For 6 crystals of two elements, the table gives the Fermi velocities as calculated with AM05 in Quantum ESPRESSO. All structures used here had previously been relaxed with r2SCAN. Unlike the other columns, the mean atomic mass is fixed by the formula alone.

```
crystal  structure  mean atomic mass (u)  mean Fermi velocity (×10⁵ m/s)
NiB           Cmcm                  34.8                             4.5
AlNi          Cmcm                  42.8                             6.1
NiP           Cmcm                  44.8                             6.3
YO       rock salt                  52.5                             8.6
YS       rock salt                  60.5                             8.7
PtGe2       I4/mmm                 113.4                             6.8
```

Of the crystals listed, YS has the highest Fermi velocity, at 8.7 ×10⁵ m/s, and NiB the lowest Fermi velocity, at 4.5 ×10⁵ m/s. As a tendency, crystals whose mean atomic mass is higher also have a higher Fermi velocity. The tendency does not hold for PtGe2 and YO: the mean atomic mass of PtGe2 is higher (113.4 u against 52.5 u), but its Fermi velocity, 6.8 ×10⁵ m/s, is lower than that of YO, 8.6 ×10⁵ m/s. The 3 crystals that contain nickel have a mean Fermi velocity of 5.6 ×10⁵ m/s, the others one of 8.0 ×10⁵ m/s.